Calculated work function and surface energy for films with (110) faces

Each row of the table is one of 10 films with (110) faces, and the columns give the work function and surface energy. These numbers were not measured but calculated, with LDA in the unnamed code.

| crystal | crystal structure | film | work function (eV) | surface energy (J/m²) |
|---|---|---|---|---|
| Au(110) | fcc | 11.4 Å | 5.4 | 1.5 |
| NiCu2(110) | fluorite | 5.6 Å | 5.2 | 1.7 |
| Pt2SiGe(110) | Pmc2_1 | 9.3 Å | 5.0 | 1.2 |
| WB(110) | I4_1/amd | 4.4 Å | 5.0 | 2.9 |
| NiSiAs(110) | half-Heusler | 7.9 Å | 4.9 | 0.9 |
| Fe3CoB2(110) | Fmm2 | 7.0 Å | 4.8 | 3.4 |
| PbS(110) | rock salt | 18.8 Å | 4.5 | 0.6 |
| TiAg(110) | P4/nmm | 4.0 Å | 4.2 | 1.9 |
| Ti2Ag(110) | I4/mmm | 8.1 Å | 4.1 | 2.2 |
| LaNiSi(110) | I4_1md | 4.4 Å | 3.2 | 1.4 |

It is natural to ask whether the work function and the surface energy are linked. For the crystals in this table, there is no clear sign that they are. The work function spans a range from 3.2 eV for LaNiSi(110) up to 5.4 eV for Au(110). These are the smallest and largest values in the table.